### Calculated energy above the bulk and layer spacing of sheets that contain magnesium

The table lists 9 sheets that contain magnesium together with their energy above the bulk and layer spacing. All values were calculated with PET-MAD-S 1.6+D3(BJ) in UPET.

```
crystal       form  energy above the bulk (J/m²)  layer spacing (Å)
Mg2SnBr6  2 layers                         0.185             6.3424
MgZnBr4   2 layers                         0.237             6.2661
MgZnCl4   2 layers                         0.242             5.8397
MgH2O2    2 layers                         0.624             4.6319
MgCl2     2 layers                         0.222             5.8717
MgAl2H8   3 layers                         0.427             5.7104
MgSbSe3   3 layers                         0.347             6.7850
MgZnI4    2 layers                         0.230             6.7819
MgCdH4O4  2 layers                         0.593             4.6333
```

Next we compare the energy above the bulk with the layer spacing. Crystals with a higher energy above the bulk mostly have a smaller layer spacing. MgSbSe3 and MgCl2 run against this tendency. Although MgSbSe3 has the higher energy above the bulk (0.347 J/m², compared with 0.222 J/m² for MgCl2), its layer spacing of 6.7850 Å is larger than the 5.8717 Å of MgCl2. The layer spacing ranges from 4.6319 Å for MgH2O2 to 6.7850 Å for MgSbSe3. So MgSbSe3 has the largest value, and MgH2O2 has the smallest. Some crystals here contain hydrogen, namely 3 of them. Their layer spacing averages 4.9919 Å. The rest average 6.3145 Å.